### Calculated maximum gap near the Fermi level and maximum atomic spin moment of point defects in crystals that contain sulfur

Using r2SCAN in VASP 6.6.1, I worked out the maximum gap near the Fermi level and maximum atomic spin moment for 12 point defects in crystals that contain sulfur, and these calculated values make up the table below. The geometries come from an earlier relaxation with PBE.

| crystal | crystal structure | defect | max. gap near the Fermi level (eV) | max. spin moment of an atom (μB) |
|---|---|---|---|---|
| BaFe2S4 | I4/m | Fe vacancy, cell of 27 atoms | 0.36 | 3.17 |
| Cu2ZnSnS4 | I-4 | Nb-doped, cell of 32 atoms | 0.52 | 0.81 |
| FeS2 | Pnnm | Sb-doped, cell of 24 atoms | 0.57 | 0.35 |
| HfSnSe2S2 | C2 | Sb-doped, cell of 30 atoms | 0.76 | 0.12 |
| W2MoSe3S3 | – | 16.7% I, sheet | 1.12 | 0.67 |
| Rb2MnS2 | Ibam | 25% Ba | 1.14 | 4.01 |
| Tl2SnAs2S6 | P-3 | Tl vacancy, cell of 32 atoms | 1.29 | 0.06 |
| Mg3Zn2CdS6 | P3m1 | 16.7% I | 1.34 | 0.28 |
| TaCu3S4 | P-43m | S-on-Cu antisite, cell of 32 atoms | 1.52 | 0.20 |
| Zn5SeS4 | I-4 | Ga-doped, cell of 30 atoms | 1.78 | 0.27 |
| Rb2S | antifluorite | Rb vacancy, cell of 23 atoms | 2.38 | 0.10 |
| KInS2 | R-3m | F interstitial, cell of 29 atoms | 2.39 | 0.07 |

The maximum atomic spin moment is largest for Rb2MnS2 with 25% Ba, at 4.01 μB, and smallest for the Tl vacancy in Tl2SnAs2S6, at 0.06 μB. Crystals whose maximum atomic spin moment is larger mostly turn out to have a smaller maximum gap near the Fermi level. Rb2MnS2 with 25% Ba goes against this. Its maximum atomic spin moment is larger than that of Sb-doped FeS2 (4.01 μB against 0.35 μB), yet its maximum gap near the Fermi level is larger (1.14 eV against 0.57 eV).